### Formation energy, lattice parameter a and density of crystals of space group I-42d that contain arsenic

Table of formation energy, lattice parameter a and density, calculated with SevenNet-l3i5 in SevenNet 0.13.0, covering 8 crystals of space group I-42d that contain arsenic. Mean atomic masses were taken from the formulae and are not outputs of the runs.

\begin{tabular}{lrrrr}
\hline
crystal & formation energy (eV/atom) & a (Å) & density (g/cm³) & mean atomic mass (u) \\
\hline
ZnSiAs2 & -0.1981 & 5.67 & 4.5 & 60.8 \\
ZnGeAs2 & -0.1697 & 5.75 & 5.1 & 72.0 \\
ZnSnAs2 & -0.1952 & 5.93 & 5.3 & 83.5 \\
MgSiAs2 & -0.3142 & 5.98 & 3.5 & 50.6 \\
CdSiAs2 & -0.1371 & 5.99 & 4.9 & 72.6 \\
MgHfAs2 & -0.5096 & 6.05 & 5.2 & 88.2 \\
CdGeAs2 & -0.0987 & 6.05 & 5.3 & 83.7 \\
CdSnAs2 & -0.1444 & 6.21 & 5.4 & 95.2 \\
\hline
\end{tabular}

Range of lattice parameter a: from 5.67 Å for ZnSiAs2 up to 6.21 Å for CdSnAs2. Where the mean atomic mass is higher, the lattice parameter a tends to be larger as well. Against the trend, ZnGeAs2 has a lattice parameter a of 5.75 Å, smaller than the 5.98 Å of MgSiAs2, even though its mean atomic mass of 72.0 u is higher than the 50.6 u of MgSiAs2. Averaged over the 3 crystals that contain zinc, the lattice parameter a is 5.78 Å. The remaining crystals average 6.06 Å. Moving one element down its group gives CdSiAs2 5.99 Å, CdGeAs2 6.05 Å, CdSnAs2 6.21 Å, a rise in the lattice parameter a at every step.